**Work function and density of states near the Fermi level of films that contain tungsten**

The table below lists the work function and density of states near the Fermi level of 8 films that contain tungsten, all of which I calculated with vdW-DF in SIESTA. Before these calculations I relaxed the crystal structures with a different method, PBEsol.

\begin{tabular}{lrrrr}
\hline
crystal & crystal structure & film & work function (eV) & DOS within 0.2 eV of the Fermi level (states/eV per atom) \\
\hline
NbWSi(001) & – & 10 Å, Si at the surface & 4.60 & 0.599 \\
WMoC(11-20) & P3m1 & 6.1 Å & 4.00 & 0.822 \\
WMo(010) & Cmmm & 8.9 Å & 4.41 & 0.874 \\
Ta2WCN2(010) & Amm2 & 4.4 Å & 3.92 & 0.875 \\
Ni4W(110) & I4/m & 12.0 Å & 4.01 & 0.958 \\
TaNbW(001) & – & 10 Å, Ta at the surface & 3.27 & 1.135 \\
Nb2W(001) & – & 10 Å, Nb at the surface & 3.13 & 1.325 \\
NbWMo(001) & – & 10 Å, Mo at the surface & 3.38 & 1.489 \\
\hline
\end{tabular}

I find the largest work function for NbWSi(001) and the smallest for Nb2W(001), at 4.60 eV and 3.13 eV respectively. A larger work function mostly goes with a lower density of states near the Fermi level in this table. The tendency does not hold for WMo(010) and WMoC(11-20): with 4.41 eV the work function of WMo(010) is larger than the 4.00 eV of WMoC(11-20), while the density of states near the Fermi level of WMo(010), 0.874 states/eV per atom, is higher than that of WMoC(11-20), 0.822 states/eV per atom.